Calculated ionisation energy, band gap and electron affinity of films that contain oxygen

This brief covers 14 films that contain oxygen. Their ionisation energy, band gap and electron affinity, as listed in the table, were calculated with BLYP in Quantum ESPRESSO. The structures used here are those obtained from an earlier relaxation with PBE.

| crystal | crystal structure | film | ionisation energy (eV) | band gap (eV) | electron affinity (eV) |
|---|---|---|---|---|---|
| Rb2O(11-20) | R-3m | 10.7 Å | 2.048 | 0.37 | 1.68 |
| Cu2GeO4(101) | I-42m | 4.1 Å | 6.853 | 0.21 | 6.64 |
| ScAl2GaO6(0001) | – | 9 Å, Sc at the surface | 3.596 | 2.33 | 1.27 |
| Zr3Ti2O10(100) | – | 9 Å, Ti at the surface | 5.883 | 1.66 | 4.22 |
| Zr3Hf2O10(100) | – | 9 Å, Hf at the surface | 4.996 | 2.86 | 2.13 |
| WO3(100) | P4/ncc | 13.4 Å | 8.495 | 1.08 | 7.42 |
| LaYO3(11-20) | P3m1 | 7.6 Å | 4.028 | 2.82 | 1.21 |
| AlGaO3(0001) | – | 9 Å, Ga at the surface | 6.411 | 3.50 | 2.91 |
| YAl2GaO6(0001) | – | 9 Å, Y at the surface | 2.091 | 1.03 | 1.06 |
| LuYO3(11-20) | P3m1 | 3.6 Å | 4.576 | 2.75 | 1.83 |
| Zr3Sn2O10(100) | – | 9 Å, Sn at the surface | 5.642 | 0.58 | 5.06 |
| BiVO4(110) | I4_1/amd | 10.5 Å | 7.508 | 2.54 | 4.97 |
| ZrO2(100) | P4_2/nmc | 9.0 Å | 4.945 | 2.88 | 2.07 |
| Al2GaBiO6(0001) | – | 9 Å, Bi at the surface | 4.289 | 3.26 | 1.03 |

The table shows a tendency for electron affinity and ionisation energy to increase together: where the electron affinity is larger, the ionisation energy is mostly higher. Rb2O(11-20) and Al2GaBiO6(0001) run against this tendency. The electron affinity of Rb2O(11-20) is larger (1.68 eV against 1.03 eV), yet its ionisation energy is lower (2.048 eV against 4.289 eV). The comparison of Zr3Sn2O10(100) with AlGaO3(0001) yields a further exception. Of the two, Zr3Sn2O10(100) has the larger electron affinity, 5.06 eV as opposed to 2.91 eV. Its ionisation energy, however, is lower: 5.642 eV for Zr3Sn2O10(100) against 6.411 eV for AlGaO3(0001). Among the crystals listed, WO3(100) has the largest electron affinity (7.42 eV) and Al2GaBiO6(0001) the smallest (1.03 eV). For the 3 crystals that contain yttrium, the electron affinity averages 1.37 eV. The remaining crystals average 3.58 eV.